## Worked example: mean nearest-neighbour distance, Poisson's ratio, longitudinal speed of sound and shear modulus of crystals that contain gallium

This table gives calculated values of mean nearest-neighbour distance, Poisson's ratio, longitudinal speed of sound and shear modulus for 18 crystals that contain gallium. The calculations were done with PET-MAD-S 1.6+D3(BJ) in UPET.

| crystal | structure | mean nearest-neighbour distance (Å) | Poisson's ratio | longitudinal speed of sound (km/s) | shear modulus (GPa) |
|---|---|---|---|---|---|
| Ga2CuAgTe3Se | Pc | 2.50 | 0.341 | 3.573 | 18.2 |
| AlGaIn2Sb4 | Pmm2 | 2.70 | 0.290 | 3.803 | 23.0 |
| Ga2HgS4 | Aem2 | 2.30 | 0.277 | 3.870 | 23.0 |
| GaInAg2S4 | I-4 | 2.37 | 0.390 | 4.092 | 14.6 |
| GaSb | wurtzite | 2.64 | 0.247 | 4.093 | 31.4 |
| Ga3In3Sb2As4 | Cm | 2.53 | 0.276 | 4.132 | 29.6 |
| Ga3In3Sb2As2P2 | Pmm2 | 2.51 | 0.280 | 4.320 | 30.4 |
| AlGaSe3 | Cm | 2.42 | 0.302 | 4.363 | 27.0 |
| AlGa3In3As7 | R3m | 2.48 | 0.276 | 4.463 | 32.5 |
| AlGa2Sb2As | Imm2 | 2.56 | 0.256 | 4.496 | 33.6 |
| Ga4SbAs3 | Amm2 | 2.47 | 0.245 | 4.545 | 37.9 |
| LiGaS2 | I-42d | 2.31 | 0.289 | 5.200 | 24.0 |
| AlGa2In3P6 | Cm | 2.40 | 0.280 | 5.384 | 37.7 |
| Y2AlGa3In2N8 | Pm | 2.00 | 0.334 | 6.230 | 54.9 |
| Al4GaAsP4 | R3m | 2.36 | 0.254 | 6.840 | 46.8 |
| GaBP2 | R3m | 2.07 | 0.209 | 7.677 | 82.6 |
| Al2GaB3P6 | Cm | 2.07 | 0.199 | 8.254 | 77.5 |
| Al3GaB2N6 | P1 | 1.69 | 0.234 | 10.717 | 161.9 |

The highest shear modulus in this table is that of Al3GaB2N6, 161.9 GPa, while the lowest is that of GaInAg2S4, 14.6 GPa. The longitudinal speed of sound and the shear modulus tend to rise together in this table, although not without exception. Compare LiGaS2 with GaSb. Although LiGaS2 has the higher longitudinal speed of sound of the two (5.200 km/s and 4.093 km/s), its shear modulus of 24.0 GPa is lower than the 31.4 GPa of GaSb. Comparing GaInAg2S4 with AlGaIn2Sb4 gives another counter-example. Of the two, GaInAg2S4 has the higher longitudinal speed of sound, 4.092 km/s rather than 3.803 km/s, and yet the shear modulus of GaInAg2S4, 14.6 GPa, is lower than the 23.0 GPa found for AlGaIn2Sb4. Among the crystals in the table, 3 contain boron. Their mean shear modulus is 107.3 GPa, whereas the mean for the others is 31.0 GPa.